Listed here are 10 crystals that contain thallium together with their elastic constant C44, volume per atom and density. The calculations used PBEsol as implemented in VASP 6.6.1. Only the mean atomic mass is not calculated. It is fixed by the formula.

| crystal | C44 (GPa) | volume per atom (Å³) | density (g/cm³) | mean atomic mass (u) |
|---|---|---|---|---|
| TlPbI3 (cubic perovskite) | 1.55 | 46.9 | 5.605 | 158.5 |
| Tl3I2Br (P4/mmm) | 8.06 | 33.6 | 7.805 | 157.8 |
| TlBiSe2 (R-3m) | 32.55 | 28.8 | 8.240 | 142.8 |
| TlCuTe2 (P-4m2) | 23.18 | 30.7 | 7.069 | 130.8 |
| TlAgSe2 (I-42d) | 19.00 | 28.4 | 6.868 | 117.5 |
| InTlS2 (I4/mcm) | 11.28 | 24.8 | 6.427 | 95.8 |
| TlBiO3 (cubic perovskite) | 46.69 | 15.3 | 10.016 | 92.3 |
| Tl2SnF6 (Fm-3m) | 5.72 | 17.9 | 6.628 | 71.3 |
| TlCu4S3 (P4/mmm) | 18.22 | 16.7 | 6.879 | 69.3 |
| NaTlGeF6 (F-43m) | 13.16 | 15.8 | 4.848 | 46.0 |

- Of all entries, TlBiO3 has the highest elastic constant C44 (46.69 GPa) and TlPbI3 the lowest (1.55 GPa).
- As a rule, the entries with a higher elastic constant C44 are also those with a higher density.
- The trend does not hold for TlAgSe2 and Tl3I2Br. Although the elastic constant C44 of TlAgSe2 is higher (19.00 GPa versus 8.06 GPa), its density is lower (6.868 g/cm³ versus 7.805 g/cm³).